# Films that contain ruthenium: mean nearest-neighbour distance and surface energy

The table below lists mean nearest-neighbour distance and surface energy for 10 films that contain ruthenium, all calculated with PBE in the unnamed code.

```
crystal         crystal structure    film  mean nearest-neighbour distance (Å)  surface energy (J/m²)
SrRuO3(001)                  Pnma  11.2 Å                                 2.06                   1.04
NiRuGe2(100)                 P2_1   4.8 Å                                 2.43                   1.32
NbRuSb(110)          half-Heusler   4.4 Å                                 2.47                   1.68
NiRu2Si6(100)                Immm   3.9 Å                                 2.33                   1.21
NiRu3(110)                 Cmc2_1   9.0 Å                                 2.53                   2.99
LiLa2RuO6(010)             P2_1/c   8.7 Å                                 2.02                   1.03
RuS2(001)                    Pnnm  14.4 Å                                 2.26                   1.39
PtRu2(001)                   Immm  12.4 Å                                 2.65                   3.17
Ni3RuN(010)                  C2/m   5.9 Å                                 1.83                   1.93
Mn2Ru3(001)                  Immm  19.9 Å                                 2.58                   2.72
```

In general, a higher surface energy comes with a larger mean nearest-neighbour distance in this table. An exception shows up with Ni3RuN(010), whose surface energy of 1.93 J/m² is higher than that of NiRu2Si6(100) (1.21 J/m²). Its mean nearest-neighbour distance, 1.83 Å, is nonetheless smaller than the 2.33 Å of NiRu2Si6(100). The largest mean nearest-neighbour distance in the table belongs to PtRu2(001) at 2.65 Å, and the smallest to Ni3RuN(010) at 1.83 Å.